Below are distance to the site's neighbours, change in volume per atom and substitution energy of 15 point defects in crystals that contain germanium, calculated with PET-MAD-S 1.6 using UPET.

```
crystal     crystal structure                                                               defect  mean distance to neighbours (Å)  change in volume (%)  substitution energy (eV)
ThRu2Ge2               I4/mmm                                           Bi-doped, cell of 25 atoms                           2.6774                   2.6                      1.99
SiGeSn2O8                Imm2                                           In-doped, cell of 48 atoms                           2.0964                   0.9                      1.81
Si9Ge                     I-4                                           Bi-doped, cell of 40 atoms                           2.6316                   1.5                      1.41
SiGe                       P1                                           Sb-doped, cell of 48 atoms                           2.5792                   1.1                      0.73
SiGe2                    C2/m  Sb-doped, +0.5% biaxial strain in the (001) plane, cell of 36 atoms                           2.6166                   0.9                      0.69
NiPt5SiGe3               Amm2                                           Sb-doped, cell of 30 atoms                           2.6567                   1.7                      0.60
SiGeO4                   Cmmm                                           Al-doped, cell of 48 atoms                           1.8790                   1.1                      0.58
CaBe2Ge2               P4/nmm                                           In-doped, cell of 30 atoms                           2.5191                   1.5                      0.47
Si5Ge2C                  Pmm2                                            P-doped, cell of 32 atoms                           2.1549                  -1.1                      0.39
Si7Ge3                     Cm                                            P-doped, cell of 30 atoms                           2.3489                  -0.6                      0.06
Si3Ge2SnC2               Pmm2    Sb-doped, +3% biaxial strain in the (001) plane, cell of 32 atoms                           2.6427                   1.4                      0.04
Si2GeSnC2                P3m1                                            N-doped, cell of 24 atoms                           2.1557                   1.3                     -0.16
SiGeSn2                  P3m1                                           Ga-doped, cell of 32 atoms                           2.5714                   0.2                     -0.26
Si2GeN4                  Imma                                           Al-doped, cell of 28 atoms                           1.9554                  -0.5                     -2.20
SiGe2SnO8                C2/m                                           Al-doped, cell of 48 atoms                           1.9116                  -1.5                     -2.79
```

At 2.6774 Å, the distance to the site's neighbours of Bi-doped ThRu2Ge2 is the largest here. The distance to the site's neighbours of Al-doped SiGeO4, 1.8790 Å, is the smallest. Crystals with a larger change in volume per atom mostly have a larger distance to the site's neighbours too. An exception: Al-doped SiGeO4 has a larger change in volume per atom than P-doped Si7Ge3 (1.1 %, -0.6 %), and still its distance to the site's neighbours is smaller (1.8790 Å, 2.3489 Å). The 3 crystals that contain oxygen have a mean distance to the site's neighbours of 1.9623 Å, the others 2.4591 Å.

All defects are in the neutral state, with energies referenced to the pure elements as the source and sink of atoms.